## Calculated transverse speed of sound, Poisson's ratio and volume per atom of crystals of space group C2/m

Calculations with PET-OMat-S in UPET gave the transverse speed of sound, Poisson's ratio and volume per atom of 7 crystals of space group C2/m. The table below shows the results.

```
crystal        transverse speed of sound (km/s)  Poisson's ratio  volume per atom (Å³)
CoNi5                                      3.29           0.2864                 10.77
CrCoB8                                     6.76           0.1952                  7.42
NiCuAg2Au4Sn4                              1.27           0.3889                 19.79
Ti5CN4                                     5.68           0.2378                  9.73
Al5Ni                                      3.15           0.3386                 14.89
FeCo3                                      2.94           0.3120                 11.08
W6C5                                       3.30           0.2871                 11.04
```

The Poisson's ratio of NiCuAg2Au4Sn4 is 0.3889. This is the highest value in the table. The Poisson's ratio of CrCoB8 is the lowest, at 0.1952. The volume per atom and the Poisson's ratio give the same order of the crystals, with no exception.